Electron affinity and ionisation energy of films that contain silicon

The values in the following table, the electron affinity and ionisation energy of 10 films that contain silicon, were obtained from PBE+D3 calculations in CP2K. All structures had been relaxed with PBE before the properties were calculated with a different method.

| crystal | crystal structure | film | electron affinity (eV) | ionisation energy (eV) |
|---|---|---|---|---|
| SiC(10-10) | wurtzite | 8.0 Å, H-capped | 1.9 | 4.98 |
| ZnSiAsP(11-20) | R3m | 7.8 Å | 4.9 | 4.99 |
| SiCO4(010) | Cc | 7.8 Å | 2.9 | 8.54 |
| SiO2(0001) | P3_121 | 5.5 Å | 4.9 | 8.42 |
| Li4SiGeS6(010) | Cm | 17.7 Å | 3.7 | 6.03 |
| SiGeO4(001) | P2_1/c | 7.0 Å | 4.3 | 7.19 |
| Si2CN4(100) | Aea2 | 5.5 Å | 3.0 | 6.60 |
| SrAl2Si2(10-11) | P-3m1 | 6.5 Å | 4.0 | 4.27 |
| Si2GeC(110) | Pmc2_1 | 6.0 Å | 4.5 | 4.85 |
| SnSiO4(100) | P-42_1m | 4.5 Å | 5.5 | 8.06 |

The ionisation energy ranges from 4.27 eV for SrAl2Si2(10-11) up to 8.54 eV for SiCO4(010). Knowing the electron affinity of one of these crystals tells us little about its ionisation energy. The mean ionisation energy is 8.05 eV for the 4 crystals that contain oxygen and 5.29 eV for those that do not.